Calculated band gap and electron affinity for films with (11-20) faces

Calculated band gap and electron affinity of 13 films with (11-20) faces (r2SCAN, the unnamed code).

| crystal | crystal structure | film | band gap (eV) | electron affinity (eV) |
|---|---|---|---|---|
| Cs2O(11-20) | R-3m | 4.1 Å | 1.06 | 0.90 |
| BaSrO2(11-20) | R-3m | 9.6 Å | 1.92 | 0.96 |
| ZrZnN2(11-20) | P3m1 | 8.2 Å | 2.49 | 1.98 |
| CsCrS2(11-20) | R-3m | 5.5 Å | 0.44 | 2.66 |
| Si3Ge(11-20) | R3m | 3.9 Å, H-capped | 2.39 | 2.81 |
| SiGe(11-20) | wurtzite | 7.9 Å, H-capped | 2.01 | 2.89 |
| NaBiS2(11-20) | R-3m | 16.3 Å | 1.92 | 3.06 |
| Al4PN3(11-20) | P3m1 | 8.2 Å | 1.40 | 3.19 |
| MgZn2P2(11-20) | P-3m1 | 3.9 Å | 1.85 | 3.39 |
| GaInSbN(11-20) | R3m | 3.9 Å | 1.75 | 3.53 |
| ZnHgTeSe(11-20) | P3m1 | 6.4 Å | 1.82 | 3.80 |
| BeCdHgSe3(11-20) | P3m1 | 4.1 Å | 2.35 | 3.83 |
| TiO2(11-20) | P6_222 | 9.5 Å | 3.40 | 4.16 |

Here the band gap says little about the electron affinity. The band gap is largest for TiO2(11-20) (3.40 eV) and smallest for CsCrS2(11-20) (0.44 eV).